**Crystals of space group C2/m that contain tungsten: calculated shear modulus, Debye temperature, Poisson's ratio and volume per atom**

The table that follows reports the shear modulus, Debye temperature, Poisson's ratio and volume per atom of 9 crystals of space group C2/m that contain tungsten, each calculated with PET-OMat-S in UPET 0.3.1.

\begin{tabular}{lrrrr}
\hline
crystal & shear modulus (GPa) & elastic Debye temperature (K) & Poisson's ratio & volume per atom (Å³) \\
\hline
Hf2WMoN4 & 162.91 & 525.52 & 0.2642 & 11.00 \\
WSi3O8 & 155.94 & 805.13 & 0.2570 & 9.03 \\
CrW7 & 134.26 & 365.43 & 0.2951 & 15.68 \\
HfW2Si6 & 127.18 & 505.43 & 0.2037 & 14.53 \\
NbW6 & 122.12 & 348.17 & 0.3073 & 16.42 \\
NbWMo2 & 96.76 & 375.11 & 0.3244 & 16.43 \\
ZrW3N4 & 83.20 & 378.30 & 0.3704 & 10.86 \\
Ag3W5 & 40.53 & 213.54 & 0.4072 & 16.59 \\
Na2Cu2WO6 & 38.93 & 381.95 & 0.2507 & 12.89 \\
\hline
\end{tabular}

In general, the Debye temperature is lower where the Poisson's ratio is higher, although the trend is not strict. The trend does not hold for Hf2WMoN4 and Na2Cu2WO6. Although the Poisson's ratio of Hf2WMoN4, 0.2642, is higher than that of Na2Cu2WO6, 0.2507, its Debye temperature is higher, at 525.52 K against 381.95 K.

The comparison of WSi3O8 with HfW2Si6 departs from the tendency as well, since WSi3O8 has the higher Poisson's ratio, 0.2570 compared with 0.2037, while its Debye temperature is higher, at 805.13 K against 505.43 K. Among these crystals, Ag3W5 has the highest Poisson's ratio at 0.4072, while HfW2Si6 has the lowest at 0.2037.